# Crystals that contain aluminium: densities of states near the Fermi level

The calculations used LDA (VWN) as implemented in FLEUR. They were carried out for 13 crystals that contain aluminium. The table gives the resulting densities of states near the Fermi level. The geometries come from a prior relaxation with PBEsol. The mean atomic mass depends only on the formula. It is not an output of the calculations.

\begin{tabular}{lrr}
\hline
crystal & DOS within 0.2 eV of the Fermi level (states/eV per atom) & mean atomic mass (u) \\
\hline
NbAl2Pt (I-4m2) & 0.77 & 85.5 \\
Al3NiRhIr (P4mm) & 0.42 & 72.5 \\
TiNbAl3IrRu4 (Amm2) & 0.39 & 81.8 \\
Al2SbP3 (P3m1) & 0.29 & 44.8 \\
La2AlRuO6 (R-3) & 0.48 & 50.2 \\
Al3Ni5 (Cmmm) & 0.41 & 46.8 \\
TiAl2 (Cmcm) & 0.73 & 33.9 \\
Al2CoPt3 (P4mm) & 0.67 & 116.4 \\
Al3CoNiIr (P4mm) & 0.54 & 65.1 \\
AlCo4Mo (F-43m) & 1.39 & 59.8 \\
TiAl2 (Cmmm) & 0.44 & 33.9 \\
Al2CoNi (Cm) & 0.51 & 42.9 \\
AlCu (WC type) & 0.24 & 45.3 \\
\hline
\end{tabular}

A crystal's mean atomic mass gives no clear hint of its density of states near the Fermi level in this set. No crystal in the table exceeds the density of states near the Fermi level of AlCo4Mo, which is 1.39 states/eV per atom. None falls below that of AlCu, which is 0.24 states/eV per atom. The 4 crystals that contain cobalt have a mean density of states near the Fermi level of 0.78 states/eV per atom. The others have a mean of 0.46 states/eV per atom.